### Surface energy and mean nearest-neighbour distance of films with (111) faces

For 14 films with (111) faces, the surface energy and mean nearest-neighbour distance given here were computed at the MEAM level using LAMMPS 22 Jul 2025.

\begin{tabular}{lrrrr}
\hline
crystal & crystal structure & film & surface energy (J/m²) & mean nearest-neighbour distance (Å) \\
\hline
Al2Pt(111) & antifluorite & 13.6 Å & 0.56 & 2.552 \\
Ag(111) & fcc & 21.1 Å & 0.83 & 2.861 \\
Cu(111) & fcc & 4.1 Å & 1.15 & 2.470 \\
Cu3Pt(111) & Cu3Au type & 4.2 Å & 1.37 & 2.547 \\
MnNi3(111) & Cu3Au type & 8.1 Å & 1.56 & 2.487 \\
Ni(111) & fcc & 4.1 Å & 1.59 & 2.443 \\
Pt(111) & fcc & 11.4 Å & 1.71 & 2.770 \\
FePd3(111) & Cu3Au type & 4.5 Å & 1.77 & 2.668 \\
AlFe3(111) & Cu3Au type & 4.2 Å & 1.87 & 2.510 \\
Fe3Pd(111) & Cu3Au type & 4.3 Å & 1.97 & 2.541 \\
Fe3Ni(111) & Cu3Au type & 8.3 Å & 2.00 & 2.508 \\
Zr(111) & fcc & 10.3 Å & 2.06 & 3.204 \\
Fe(111) & bcc & 12.2 Å & 2.57 & 2.427 \\
V(111) & bcc & 16.2 Å & 2.72 & 2.541 \\
\hline
\end{tabular}

The surface energies range from 0.56 J/m² for Al2Pt(111) to 2.72 J/m² for V(111). The mean nearest-neighbour distance and the surface energy appear to be unrelated for the crystals considered here. A mean surface energy of 1.21 J/m² is found for the 3 crystals that contain platinum, against 1.83 J/m² for all other entries.